The table below lists the outward shift of the neighbours and defect formation energy I have calculated so far for 13 cadmium vacancies, using PET-OMat-S in UPET.

```
crystal        crystal structure                                      defect  mean outward shift of neighbours (Å)  defect formation energy (eV)
Al4Cd                       R-3m                Cd vacancy, cell of 34 atoms                                 -0.06                        -0.140
MgZnCdO3                    P3m1                Cd vacancy, cell of 23 atoms                                  0.10                         3.312
CaCd3                 Cu3Au type                Cd vacancy, cell of 31 atoms                                  0.05                         0.636
CdZnS2                       R3m                Cd vacancy, cell of 27 atoms                                 -0.17                         3.697
CdPt3                 Cu3Au type                Cd vacancy, cell of 31 atoms                                 -0.09                         1.061
ZnCd2SeS2                   P3m1  Cd vacancy (site 1 of 4), cell of 35 atoms                                 -0.05                         3.534
ZnCd2S3                   Cmc2_1  Cd vacancy (site 2 of 2), cell of 23 atoms                                 -0.06                         3.905
Be3Cd3SeS5                  P3m1  Cd vacancy (site 2 of 3), cell of 35 atoms                                 -0.16                         2.796
Cd8TeSe7                      Cm  Cd vacancy (site 3 of 8), cell of 31 atoms                                 -0.20                         2.771
ZnCdO2                      P3m1  Cd vacancy (site 2 of 3), cell of 35 atoms                                  0.16                         4.364
CdBr2                          –         Cd vacancy, sheet, cell of 35 atoms                                  0.11                         1.315
Mg2ZnCd4HgTe8               Imm2                Cd vacancy, cell of 31 atoms                                 -0.20                         2.343
Cd4Se3S                     P3m1  Cd vacancy (site 3 of 4), cell of 31 atoms                                 -0.11                         3.043
```

I see no clear relation between defect formation energy and outward shift of the neighbours in this table. For the 6 entries that contain zinc, I get a mean defect formation energy of 3.526 eV. The other crystals give a mean of 1.640 eV. Of the crystals in the table, the Cd vacancy in ZnCdO2 has the highest defect formation energy (4.364 eV) and the Cd vacancy in Al4Cd the lowest defect formation energy (-0.140 eV).